A table of effective electron mass and density for crystals that contain chlorine

The table lists the effective electron mass and density of 18 crystals that contain chlorine, which I calculated with PBE in VASP 6.6.1.

| crystal | electron mass (mₑ) | density (g/cm³) |
|---|---|---|
| Na2HCl (P4/mbm) | 0.462 | 1.81 |
| KBe2BCl2O3 (R32) | 0.500 | 2.05 |
| Rb2SnCl6 (Fm-3m) | 0.581 | 2.95 |
| Rb2NaBiCl6 (P4/mmm) | 0.253 | 3.00 |
| Cs2LiYCl6 (Fm-3m) | 1.569 | 3.19 |
| CsRbICl (R3m) | 0.388 | 3.28 |
| BaSrCl2F2 (R-3m) | 1.095 | 3.47 |
| CsSrI2Cl (P4/mmm) | 0.349 | 3.50 |
| Ba2SiN2Cl2 (C2/m) | 0.512 | 3.50 |
| Cs2YAgCl6 (Fm-3m) | 0.404 | 3.52 |
| Sr2Cl2O (Cmmm) | 0.549 | 3.53 |
| Sr2H2BrCl (P4mm) | 0.579 | 3.81 |
| AlCuNCl (P3m1) | 0.387 | 4.09 |
| Cs2Pb2Br3Cl3 (P-4m2) | 0.256 | 4.19 |
| Cu3AgCl4 (P-43m) | 0.214 | 4.21 |
| La4PClO4 (C2/m) | 0.734 | 5.48 |
| LaTeCl (Pnma) | 0.536 | 5.82 |
| PbClF (P4/nmm) | 0.465 | 6.87 |

There is no clear pattern connecting the effective electron mass with the density in these data. For BaSrCl2F2 the density is 3.47 g/cm³ and the effective electron mass 1.095 mₑ. For Sr2Cl2O the density is similar at 3.53 g/cm³, but the effective electron mass is clearly different at 0.549 mₑ.